# Silicon vacancies and their calculated maximum gap near the Fermi level and maximum shift of a host atom

The table below contains 8 silicon vacancies, together with their maximum gap near the Fermi level and maximum shift of a host atom as calculated in the unnamed plane-wave code with r2SCAN.

| crystal | crystal structure | defect | max. gap near the Fermi level (eV) | max. shift of a host atom (Å) |
|---|---|---|---|---|
| Si3SnC4 | P3m1 | Si vacancy (site 2 of 3), −1.5% biaxial strain in the (0001) plane, cell of 31 atoms | 0.59 | 0.4 |
| SiC | P6_3mc | Si vacancy (site 3 of 3), cell of 47 atoms | 0.77 | 0.3 |
| ScInSi2O7 | C2 | Si vacancy, cell of 32 atoms | 2.66 | 1.4 |
| SiGe3O8 | C2/m | Si vacancy, cell of 47 atoms | 2.75 | 0.2 |
| Si3GeO8 | C2 | Si vacancy (site 2 of 2), cell of 23 atoms | 2.86 | 0.5 |
| ZrHfSi2O8 | I-4m2 | Si vacancy (site 2 of 2), cell of 35 atoms | 3.60 | 0.1 |
| SiO2 | P6_322 | Si vacancy, cell of 35 atoms | 4.10 | 0.1 |
| HfSiO4 | I4_1/amd | Si vacancy, cell of 35 atoms | 4.22 | 0.1 |

On the whole, a larger maximum gap near the Fermi level goes together with a smaller maximum shift of a host atom in this table. An exception is found in the Si vacancy in ScInSi2O7 and the Si vacancy in Si3SnC4: although the maximum gap near the Fermi level of the Si vacancy in ScInSi2O7 is larger (2.66 eV against 0.59 eV), its maximum shift of a host atom is larger than that of the Si vacancy in Si3SnC4 (1.4 Å against 0.4 Å). A further exception is the Si vacancy in Si3GeO8. Its maximum gap near the Fermi level of 2.86 eV is larger than the 0.77 eV of the Si vacancy in SiC, yet its maximum shift of a host atom, 0.5 Å, is larger than that of the Si vacancy in SiC (0.3 Å).